Listed below are 7 crystals of space group Cmcm together with their bulk modulus and mean nearest-neighbour distance. Each value comes from a calculation with PBE in the unnamed code.

```
crystal  bulk modulus (GPa)  mean nearest-neighbour distance (Å)
MgGe2O5              159.28                                 1.89
TaPO4                136.44                                 1.64
ZnGe2O5              166.17                                 1.89
InSb                  35.59                                 3.00
ZrTiGe               122.57                                 2.69
Cu3Se2S               70.92                                 2.33
Li2Al                 32.84                                 2.71
```

At the upper end of the bulk modulus values is ZnGe2O5, with 166.17 GPa. At the lower end is Li2Al, with 32.84 GPa. The mean nearest-neighbour distance and the bulk modulus mostly move in opposite directions. A crystal with a larger mean nearest-neighbour distance usually has a lower bulk modulus. Comparing ZnGe2O5 with TaPO4 shows an exception. The mean nearest-neighbour distance of ZnGe2O5 is larger (1.89 Å against 1.64 Å), while its bulk modulus is higher (166.17 GPa against 136.44 GPa). Two crystals with nearly equal mean nearest-neighbour distance are ZrTiGe (2.69 Å) and Li2Al (2.71 Å). Their bulk modulus still differs clearly: 122.57 GPa for ZrTiGe, 32.84 GPa for Li2Al.